## Distance to the site's neighbours and gap between filled and empty levels across germanium-doped crystals

Each row is one of 10 germanium-doped crystals, with its calculated distance to the site's neighbours and gap between filled and empty levels. The method was r2SCAN+rVV10, and the program was VASP 6.6.1.

\begin{tabular}{lrrrr}
\hline
crystal & crystal structure & defect & mean distance to neighbours (Å) & gap between filled and empty levels (eV) \\
\hline
BN & P-6m2 & Ge-doped, cell of 36 atoms & 1.80 & 1.3 \\
PbO & P4/nmm & Ge-doped, cell of 32 atoms & 2.04 & 1.3 \\
Bi2SeO5 & Aem2 & Ge-doped, cell of 32 atoms & 1.82 & 1.2 \\
WTe2 & P6\_3/mmc & Ge-doped, cell of 24 atoms & 2.49 & 0.5 \\
Al3GaO6 & R3 & Ge-doped, cell of 40 atoms & 2.06 & 0.5 \\
Nb6As5P & C2 & Ge-doped, cell of 36 atoms & 2.64 & 0.0 \\
Lu4P2S3 & P-6m2 & Ge-doped, cell of 27 atoms & 3.10 & 0.0 \\
BiSb3Se6 & R3m & Ge-doped, cell of 30 atoms & 2.83 & 0.0 \\
HgCN2 & P2\_1/c & Ge-doped, cell of 32 atoms & 1.94 & 0.0 \\
Sn2Sb2Te4S & P-3m1 & Ge-doped, cell of 36 atoms & 3.04 & 0.0 \\
\hline
\end{tabular}

The distance to the site's neighbours ranges from 1.80 Å for Ge-doped BN to 3.10 Å for Ge-doped Lu4P2S3. Distance to the site's neighbours and gap between filled and empty levels run in opposite directions, as a rule. A larger distance to the site's neighbours mostly comes with a smaller gap between filled and empty levels.

Exceptions exist. Take Ge-doped WTe2: its distance to the site's neighbours, 2.49 Å, is larger than that of Ge-doped HgCN2, 1.94 Å. Yet its gap between filled and empty levels, 0.5 eV, is larger than that of Ge-doped HgCN2, 0.0 eV. The mean distance to the site's neighbours is 1.97 Å for the 3 crystals that contain oxygen, and 2.55 Å for the rest. The distance to the site's neighbours of Ge-doped PbO is 2.04 Å, that of Ge-doped Al3GaO6 is 2.06 Å, nearly the same. The gap between filled and empty levels is 1.3 eV for Ge-doped PbO but 0.5 eV for Ge-doped Al3GaO6.